# Crystals of space group Pm-3m: Debye temperature, formation energy, Young's modulus and density

The 7 crystals of space group Pm-3m in this table are compared by Debye temperature, formation energy, Young's modulus and density. The calculations used SevenNet-0 and were run in SevenNet.

<table>
<tr><th>crystal</th><th>elastic Debye temperature (K)</th><th>formation energy (eV/atom)</th><th>Young's modulus (GPa)</th><th>density (g/cm³)</th></tr>
<tr><td>Ti3VC4</td><td>840.7</td><td>-0.792</td><td>388.66</td><td>5.090</td></tr>
<tr><td>Zr3VC4</td><td>685.3</td><td>-0.565</td><td>360.86</td><td>6.265</td></tr>
<tr><td>Hf3VC4</td><td>527.3</td><td>-0.719</td><td>370.85</td><td>11.175</td></tr>
<tr><td>Ca3GeN</td><td>413.1</td><td>-0.789</td><td>93.09</td><td>3.045</td></tr>
<tr><td>MnInNi2</td><td>219.5</td><td>-0.092</td><td>59.12</td><td>8.497</td></tr>
<tr><td>Ga3InSb4</td><td>193.3</td><td>0.024</td><td>50.63</td><td>6.556</td></tr>
<tr><td>Lu3InS4</td><td>190.7</td><td>-1.463</td><td>52.01</td><td>7.786</td></tr>
</table>

The Young's modulus ranges from 50.63 GPa for Ga3InSb4 to 388.66 GPa for Ti3VC4. There is a general tendency for the Young's modulus to be higher where the Debye temperature is higher. The tendency does not hold for Zr3VC4 and Hf3VC4. The Debye temperature of Zr3VC4, 685.3 K, is higher than that of Hf3VC4, 527.3 K, but its Young's modulus, 360.86 GPa, is lower than the 370.85 GPa of Hf3VC4. The series Ti3VC4 388.66 GPa, Zr3VC4 360.86 GPa, Hf3VC4 370.85 GPa, in which only one element changes down a group of the periodic table, shows no steady trend in Young's modulus.